## Computed change in volume per atom and substitution energy across point defects in crystals that contain titanium

For 12 point defects in crystals that contain titanium, the change in volume per atom and substitution energy were calculated with r2SCAN using the unnamed plane-wave code, and the table gives the results.

```
crystal	crystal structure	defect	change in volume (%)	substitution energy (eV)
Ti2Si3Ge	P2	As-doped, cell of 36 atoms	-0.07	-0.375
TiSi	Cmmm	Zr-doped, cell of 32 atoms	1.82	0.177
TiSi2	Fddd	V-doped, cell of 36 atoms	-0.94	0.279
ZrHfTi2Si8	Cm	Nb-doped, cell of 24 atoms	0.55	0.455
Ti3MoSi4	Pmmm	Fe-doped, −1.5% biaxial strain in the (010) plane, cell of 32 atoms	-1.17	0.499
Ti2FeCuO6	R3	Ta-doped, cell of 40 atoms	1.60	0.535
Ti5Ga4	P6_3/mcm	In-doped, cell of 36 atoms	1.64	0.538
TiAlCu2	Heusler	Ge-doped, cell of 32 atoms	-0.01	0.915
Ti2AlN	P6_3/mmc	W-doped, cell of 32 atoms	-0.52	2.031
LiTi2O4	Imm2	N-doped, cell of 35 atoms	0.98	2.629
BaTiO3	Amm2	S-doped, cell of 40 atoms	4.20	3.993
TiO2	I4_1/amd	Rh-doped, cell of 30 atoms	0.41	8.734
```

The largest change in volume per atom in the table belongs to S-doped BaTiO3, at 4.20 %, and the smallest to Fe-doped Ti3MoSi4, at −1.17 %. The substitution energy does not follow the change in volume per atom in any clear way here. Averaged over the 4 crystals that contain oxygen, the change in volume per atom is 1.80 %, against 0.16 % for the rest. All defects are neutral, with energies given for atoms exchanged with the pure elements.